**Crystals that contain silicon: Poisson's ratio and longitudinal speed of sound**

The table lists Poisson's ratio and longitudinal speed of sound for 9 crystals that contain silicon, calculated with PET-OMat-S in UPET.

```
crystal             Poisson's ratio  longitudinal speed of sound (km/s)
CoPtRuSi6 (P-3m1)              0.39                                5.62
Si3GeSn4 (Cm)                  0.24                                4.50
Si3Ge5Sn2 (Cm)                 0.23                                4.90
CoNi2PdSi2Ge2 (Pm)             0.33                                5.56
HfTi2Ni2Si3 (Pm)               0.33                                5.32
Ta2Mo8Si3Ge3 (C2)              0.29                                5.94
Si3As4 (P6_3/m)                0.34                                4.50
Ta2SiC (R-3m)                  0.42                                4.49
CoNiRu2Si8 (Cm)                0.35                                6.58
```

The largest value of Poisson's ratio is found for Ta2SiC, the smallest for Si3Ge5Sn2. The two values are 0.42 and 0.23. In this set of crystals, longitudinal speed of sound shows no clear dependence on Poisson's ratio.